### Crystals of space group Imm2: effective electron mass, volume per atom and band gap

The table covers 13 crystals of space group Imm2. Their effective electron mass, volume per atom and band gap were not measured but calculated, using r2SCAN as implemented in VASP.

| crystal | electron mass (mₑ) | volume per atom (Å³) | band gap (eV) |
|---|---|---|---|
| MgZnHgTe3 | 0.101 | 32.53 | 1.11 |
| Cd4HgSe5 | 0.064 | 29.06 | 0.62 |
| Zn3CdHgSe5 | 0.088 | 25.18 | 0.93 |
| Al2InSbP2 | 0.337 | 24.67 | 0.55 |
| Al2InAs3 | 0.101 | 24.54 | 1.63 |
| ZnCd2SeS2 | 0.141 | 24.43 | 1.58 |
| AlGaIn3P5 | 0.137 | 23.44 | 1.56 |
| Mg5SeS4 | 0.263 | 23.25 | 3.62 |
| Zn5TeSeS3 | 0.162 | 21.83 | 1.63 |
| Si11Ge3 | 0.284 | 20.65 | 0.67 |
| NaLaSn2O6 | 0.401 | 12.87 | 2.86 |
| Si4SnC5 | 0.294 | 11.31 | 1.22 |
| HfSi2PbO8 | 0.309 | 10.47 | 1.97 |

- At the two ends of the range of effective electron mass stood NaLaSn2O6 with 0.401 mₑ and Cd4HgSe5 with 0.064 mₑ.
- In most pairs of crystals, the one with the larger effective electron mass had the smaller volume per atom.
- Not every pair followed it. Al2InSbP2 had a larger effective electron mass than Zn5TeSeS3 (0.337 mₑ against 0.162 mₑ), but a volume per atom of 24.67 Å³, which was larger than the 21.83 Å³ of Zn5TeSeS3.